### Results for crystals that contain germanium, band gap and effective hole mass

This log entry collects the band gap and effective hole mass of 9 crystals that contain germanium, calculated at the PBEsol level in SIESTA 5.4.2. The geometries used here come from an earlier relaxation with r2SCAN. For reference, the mean atomic mass is read off the formula rather than calculated. These calculations do not show whether all of these crystals can be made. Some exist only on paper.

| crystal | structure | band gap (eV) | mean atomic mass (u) | hole mass (mₑ) |
|---|---|---|---|---|
| Si11Ge | C2 | 0.45 | 32 | 0.198 |
| Si3Ge2SnN8 | Pm | 2.57 | 33 | 1.262 |
| Zr2SiGeO8 | I-4 | 3.95 | 34 | 1.508 |
| ZrHfSiGeO8 | P2 | 4.05 | 42 | 1.488 |
| ZrHfGe2O8 | P-1 | 2.45 | 45 | 1.925 |
| Mg2GeSnP4 | I-4 | 1.54 | 45 | 0.293 |
| LuYGe2O7 | C2 | 3.83 | 47 | 2.207 |
| Hf2SiGeO8 | Cmm2 | 2.64 | 49 | 2.041 |
| Mg2Ge2Sb3P | C2 | 0.48 | 74 | 0.108 |

As a rule, though with exceptions, the effective hole mass is larger in crystals whose band gap is larger. Not every pair follows the tendency. The band gap of ZrHfSiGeO8 is larger than that of Hf2SiGeO8 (4.05 eV versus 2.64 eV), while its effective hole mass of 1.488 mₑ is smaller than the 2.041 mₑ of Hf2SiGeO8. ZrHfSiGeO8 has the largest band gap of the set, 4.05 eV, while the smallest band gap is that of Si11Ge, 0.45 eV.